Films that contain lead compared by minimum direct gap, ionisation energy and electron affinity

The table lists the minimum direct gap, ionisation energy and electron affinity of 11 films that contain lead, calculated with HSE06 in VASP 6.6.1. The structures had been relaxed beforehand with PBE.

| crystal | crystal structure | film | minimum direct gap (eV) | ionisation energy (eV) | electron affinity (eV) |
|---|---|---|---|---|---|
| HfAl2PbO6(11-20) | P-3m1 | 3.5 Å | 3.8 | 6.043 | 2.244 |
| Pb2SeS(11-20) | R-3m | 8.6 Å | 2.0 | 5.111 | 3.226 |
| Pb4SeS3(10-10) | R-3m | 6.2 Å | 0.9 | 4.997 | 4.176 |
| MgSnPb4S6(110) | P2/m | 10.8 Å | 1.2 | 4.984 | 3.807 |
| Pb3TeSeS(11-20) | P3m1 | 6.6 Å | 1.4 | 4.971 | 3.795 |
| SiPbC2(11-20) | P3m1 | 5.1 Å | 0.9 | 4.961 | 4.168 |
| SnPbTe2(11-20) | R-3m | 9.2 Å | 1.2 | 4.940 | 3.756 |
| Sn2Pb3S5(010) | C2/m | 8.4 Å | 1.8 | 4.923 | 3.229 |
| Pb6SeS5(100) | C2/m | 6.4 Å | 0.9 | 4.693 | 4.130 |
| PbS(10-10) | P6_3mc | 3.6 Å | 1.4 | 4.591 | 3.164 |
| Sn4PbTe5(110) | I4/mmm | 6.4 Å | 1.1 | 4.293 | 3.192 |

The largest electron affinity in the table belongs to Pb4SeS3(10-10) (4.176 eV), the smallest to HfAl2PbO6(11-20) (2.244 eV). On the whole, entries whose electron affinity is larger show a smaller minimum direct gap. Pb3TeSeS(11-20) runs against this trend: its electron affinity is larger than that of Sn4PbTe5(110) (3.795 eV against 3.192 eV), yet its minimum direct gap, at 1.4 eV, is larger than the 1.1 eV of Sn4PbTe5(110).